# Calculated density of states near the Fermi level, work function and surface energy of films with (001) faces

This report covers 14 films with (001) faces. Their density of states near the Fermi level, work function and surface energy were obtained from PBE calculations carried out in CP2K and are given in the following table.

```json
[
  {"crystal": "Cs2AgF4(001)", "crystal structure": "I4/mmm", "film": "14.8 Å", "DOS within 0.2 eV of the Fermi level (states/eV per atom)": 0.46, "work function (eV)": 4.2, "surface energy (J/m²)": 0.1},
  {"crystal": "GaHg(001)", "crystal structure": "P2_13", "film": "5.7 Å", "DOS within 0.2 eV of the Fermi level (states/eV per atom)": 0.38, "work function (eV)": 4.3, "surface energy (J/m²)": 0.2},
  {"crystal": "InAuSn(001)", "crystal structure": "C2/m", "film": "17.4 Å", "DOS within 0.2 eV of the Fermi level (states/eV per atom)": 0.43, "work function (eV)": 4.1, "surface energy (J/m²)": 0.3},
  {"crystal": "RhSe2(001)", "crystal structure": "Pa-3", "film": "12.2 Å", "DOS within 0.2 eV of the Fermi level (states/eV per atom)": 0.43, "work function (eV)": 4.7, "surface energy (J/m²)": 0.4},
  {"crystal": "Ni2SiGe(001)", "crystal structure": "P2_1", "film": "14.1 Å", "DOS within 0.2 eV of the Fermi level (states/eV per atom)": 0.47, "work function (eV)": 4.3, "surface energy (J/m²)": 0.6},
  {"crystal": "ScP(001)", "crystal structure": "rock salt", "film": "13.3 Å", "DOS within 0.2 eV of the Fermi level (states/eV per atom)": 0.11, "work function (eV)": 4.6, "surface energy (J/m²)": 0.8},
  {"crystal": "ZrTi4N5(001)", "crystal structure": "I4/m", "film": "4.3 Å", "DOS within 0.2 eV of the Fermi level (states/eV per atom)": 0.48, "work function (eV)": 2.4, "surface energy (J/m²)": 1.3},
  {"crystal": "WGe2(001)", "crystal structure": "I4/mmm", "film": "8.3 Å", "DOS within 0.2 eV of the Fermi level (states/eV per atom)": 0.67, "work function (eV)": 4.5, "surface energy (J/m²)": 1.4},
  {"crystal": "Zr(001)", "crystal structure": "fcc", "film": "9.1 Å", "DOS within 0.2 eV of the Fermi level (states/eV per atom)": 1.88, "work function (eV)": 4.0, "surface energy (J/m²)": 1.4},
  {"crystal": "RuO2(001)", "crystal structure": "rutile", "film": "6.2 Å", "DOS within 0.2 eV of the Fermi level (states/eV per atom)": 0.61, "work function (eV)": 4.5, "surface energy (J/m²)": 1.6},
  {"crystal": "TiC(001)", "crystal structure": "rock salt", "film": "8.6 Å", "DOS within 0.2 eV of the Fermi level (states/eV per atom)": 0.17, "work function (eV)": 4.4, "surface energy (J/m²)": 1.7},
  {"crystal": "Al3Ni2Cu2(001)", "crystal structure": "C2/m", "film": "17.6 Å", "DOS within 0.2 eV of the Fermi level (states/eV per atom)": 0.39, "work function (eV)": 4.5, "surface energy (J/m²)": 1.7},
  {"crystal": "Ir(001)", "crystal structure": "fcc", "film": "9.7 Å", "DOS within 0.2 eV of the Fermi level (states/eV per atom)": 1.06, "work function (eV)": 5.6, "surface energy (J/m²)": 2.9},
  {"crystal": "NbW2(001)", "crystal structure": "I4/mmm", "film": "19.4 Å", "DOS within 0.2 eV of the Fermi level (states/eV per atom)": 1.03, "work function (eV)": 4.0, "surface energy (J/m²)": 4.4}
]
```

The largest work function in the table belongs to Ir(001) (5.6 eV), the smallest to ZrTi4N5(001) (2.4 eV). No clear relation between work function and density of states near the Fermi level is apparent in this table.